### Computed density, mean nearest-neighbour distance and band gap of selected crystals that contain tellurium

For 10 crystals that contain tellurium, density, mean nearest-neighbour distance and band gap were computed at the HSE06 level using VASP and are summarized in the table. Mean atomic mass is determined by the formula and was not computed.

| crystal | density (g/cm³) | mean nearest-neighbour distance (Å) | mean atomic mass (u) | band gap (eV) |
|---|---|---|---|---|
| HgCdTe2 (P4/mmm) | 8.4 | 3.034 | 142.05 | 0.0 |
| PdTe (zinc blende) | 7.3 | 2.583 | 117.01 | 0.0 |
| HgTe (rock salt) | 9.7 | 3.037 | 164.09 | 0.0 |
| Cu2HgSnTe4 (Ama2) | 6.5 | 2.656 | 119.60 | 0.5 |
| Cu2HgSnTe4 (Aem2) | 6.5 | 2.648 | 119.60 | 0.5 |
| Ag2HgSiTe3Se (Cm) | 6.2 | 2.528 | 113.27 | 0.9 |
| BeCu2GeTe2Se2 (C2) | 5.6 | 2.373 | 77.73 | 0.9 |
| KGaTe2 (I-42d) | 4.1 | 2.847 | 91.01 | 2.2 |
| Mg5TeSe3S (Cm) | 4.1 | 2.635 | 51.81 | 2.4 |
| Rb3TeF (Pm-3m) | 3.9 | 3.008 | 80.60 | 3.0 |

Among the listed crystals, density is highest for HgTe (9.7 g/cm³) and lowest for Rb3TeF (3.9 g/cm³). Crystals with a larger band gap tend to have a lower density. Mean density: 7.5 g/cm³ for the 5 crystals that contain mercury, 5.0 g/cm³ for the rest.